Calculations with revTPSS in VASP give the densities of states near the Fermi level of the 11 crystals that contain tungsten listed below. The geometries are those obtained by relaxing each crystal with PBEsol. No calculation enters the mean atomic mass, which is fixed by the formula of each crystal.

| crystal | structure | DOS within 0.2 eV of the Fermi level (states/eV per atom) | mean atomic mass (u) |
|---|---|---|---|
| TiAl6W | C2/m | 0.2 | 49 |
| Ti2Al5W | Pmm2 | 0.6 | 52 |
| Ti3V2WSi2 | Pm | 1.1 | 61 |
| ZrWMo2N4 | P-3m1 | 0.4 | 65 |
| HfTi2WSi4 | Pm | 0.5 | 71 |
| HfV2WSi4 | Pm | 0.7 | 72 |
| Al5RuW2 | P4/mmm | 0.6 | 75 |
| WSO | Cmmm | 0.4 | 77 |
| W3Si5Ge | Cm | 0.1 | 85 |
| Ti3Ta2WSi2 | Pm | 1.2 | 93 |
| WSiGe | I4mm | 0.1 | 95 |

For the density of states near the Fermi level, the mean is 0.7 states/eV per atom over the 5 crystals that contain titanium and 0.4 states/eV per atom over all others. No clear connection between the density of states near the Fermi level and the mean atomic mass appears among these crystals.